The electron affinity, ionisation energy and band gap of 10 films with (11-20) faces are listed in the table below. All values were calculated at the PBE+D3(BJ) level with VASP. The atomic positions and cell parameters had been optimized with r2SCAN before these calculations were performed.

```
crystal           crystal structure    film  electron affinity (eV)  ionisation energy (eV)  band gap (eV)
AlGaInAs3(11-20)               P3m1   4.1 Å                   3.589                   5.345           1.76
MgZnSe2(11-20)                 P3m1  10.4 Å                   3.600                   5.905           2.30
Al5SbAs3P(11-20)                R3m   4.0 Å                   3.670                   5.612           1.94
Al4GaSb5(11-20)                 R3m   4.3 Å                   3.683                   5.082           1.40
GaAs(11-20)                wurtzite   8.1 Å                   3.731                   5.177           1.45
Hg3TeS2(11-20)                 P3m1   4.4 Å                   4.067                   5.335           1.27
GaInAs2(11-20)                  R3m  12.5 Å                   4.123                   4.856           0.73
Ga2BAs3(11-20)                 P3m1   7.7 Å                   4.210                   4.976           0.77
Al4Sb3As(11-20)                 R3m  10.7 Å                   4.310                   4.917           0.61
InN(11-20)                 wurtzite   5.4 Å                   4.783                   5.140           0.36
```

In most cases, the band gap is smaller where the electron affinity is larger. An exception is found for MgZnSe2(11-20) and AlGaInAs3(11-20). The electron affinity of MgZnSe2(11-20) is larger (3.600 eV against 3.589 eV), yet its band gap is larger (2.30 eV against 1.76 eV). The band gap ranges from 0.36 eV for InN(11-20) to 2.30 eV for MgZnSe2(11-20).